## Calculated formation energy, effective electron mass and mean nearest-neighbour distance of crystals that contain aluminium

For 15 crystals that contain aluminium, the formation energy, effective electron mass and mean nearest-neighbour distance were calculated with r2SCAN, using the unnamed code, and are summarised in the table. The mean atomic mass is not a result of the calculations but follows from the formula.

```
crystal         structure  formation energy (eV/atom)  mean atomic mass (u)  electron mass (mₑ)  mean nearest-neighbour distance (Å)
AlGaTe5               I-4                       −0.35                104.96                0.43                                2.706
Al4GaIn5Sb8As2         C2                       −0.27                 93.78                0.05                                2.667
Al2Ga3Sb5             R3m                       −0.25                 87.19                0.06                                2.660
AlGa4Sb5              R3m                       −0.24                 91.47                0.04                                2.657
Al2SbAs             P-4m2                       −0.41                 62.66                0.19                                2.536
AlGaIn2Se6             Cm                       −0.70                 80.02                0.15                                2.528
Al2AgAuS4             I-4                       −0.83                 60.88                0.22                                2.331
Al3BAsP3             Pmm2                       −0.44                 32.45                0.39                                2.272
Sc4AlInN6            C2/m                       −1.62                 33.81                0.43                                2.184
Sc2AlInO6              R3                       −3.15                 32.77                0.51                                1.979
AlInO3                 R3                       −2.43                 37.96                0.31                                1.952
Zn3AlInO6             R3m                       −2.05                 39.45                0.27                                1.950
MgZnAl2Ga2O8         Imm2                       −2.63                 29.36                0.33                                1.933
Mg3Al2SnO8             Cm                       −2.83                 26.68                0.37                                1.919
NaLiAl2O4          C222_1                       −2.87                 18.49                0.47                                1.844
```

The formation energy is highest for AlGa4Sb5, with −0.24 eV/atom, and lowest for Sc2AlInO6, with −3.15 eV/atom. Crystals with a larger mean nearest-neighbour distance tend to have a higher formation energy as well, though not without exceptions.

The tendency does not hold for AlGaTe5 compared with AlGa4Sb5. With mean nearest-neighbour distance values of 2.706 Å and 2.657 Å, their formation energies are −0.35 eV/atom and −0.24 eV/atom, so the formation energy of AlGaTe5 is lower. The 6 crystals that contain oxygen have a mean formation energy of −2.66 eV/atom, the others one of −0.57 eV/atom.